Table of band gap and formation energy for crystals that contain magnesium

The table below lists band gap and formation energy for 8 crystals that contain magnesium, calculated with PBEsol in CP2K 2026.2. Unlike the other columns, the mean atomic mass is taken from the formula rather than calculated.

| crystal | mean atomic mass (u) | band gap (eV) | formation energy (eV/atom) |
|---|---|---|---|
| MgRe4O8 (R-3m) | 69.0 | 0.000 | -1.455 |
| MgAl5 (C2/m) | 26.5 | 0.000 | 0.029 |
| LiMg2Sc3In2 (P-4m2) | 52.5 | 0.000 | -0.304 |
| LaMg2Pt9 (R-3m) | 161.9 | 0.000 | -0.588 |
| NaMgHBr2 (Pmmm) | 41.6 | 3.430 | -1.134 |
| LiMgHBr2 (P2/m) | 38.4 | 3.522 | -1.098 |
| Mg3Zr2O7 (Cmc2_1) | 30.6 | 4.421 | -3.034 |
| BaNa2MgP2O8 (P-3m1) | 28.4 | 4.757 | -2.596 |

The formation energy is highest for MgAl5, with 0.029 eV/atom, and lowest for Mg3Zr2O7, with -3.034 eV/atom. There is a tendency for the band gap to go down as the formation energy goes up, with some exceptions. LiMgHBr2 and MgRe4O8 go against this tendency. LiMgHBr2 has the higher formation energy (-1.098 eV/atom against -1.455 eV/atom), yet its band gap is larger (3.522 eV against 0.000 eV). The mean formation energy is -2.362 eV/atom for the 3 crystals that contain oxygen and -0.619 eV/atom for the rest.